For 7 films with (0001) faces that contain tungsten, the density of states near the Fermi level, surface energy and mean nearest-neighbour distance were calculated with PBEsol in GPAW. The values are given below.

```
crystal        crystal structure    film  DOS within 0.2 eV of the Fermi level (states/eV per atom)  surface energy (J/m²)  mean nearest-neighbour distance (Å)
Co3W(0001)              P6_3/mmc   8.1 Å                                                      0.965                   3.15                                 2.43
Rh3W(0001)              P6_3/mmc   4.3 Å                                                      1.331                   2.62                                 2.51
W4Mo(0001)                  R-3m   9.1 Å                                                      0.719                   3.89                                 2.57
WMo2(0001)             CdI2 type  10.9 Å                                                      0.671                   3.38                                 2.59
ReW4(0001)                  R-3m  13.6 Å                                                      0.557                   3.85                                 2.62
Nb2WMo2(0001)               R-3m   9.2 Å                                                      0.900                   3.51                                 2.62
Ir3W(0001)              P6_3/mmc   6.6 Å                                                      0.644                   2.94                                 2.64
```

Ir3W(0001) has the largest mean nearest-neighbour distance (2.64 Å) and Co3W(0001) the smallest mean nearest-neighbour distance (2.43 Å). A tendency is seen for the density of states near the Fermi level to be lower in crystals whose mean nearest-neighbour distance is larger. An exception is Nb2WMo2(0001): its mean nearest-neighbour distance is larger than that of WMo2(0001) (2.62 Å against 2.59 Å), yet its density of states near the Fermi level is higher (0.900 states/eV per atom against 0.671 states/eV per atom).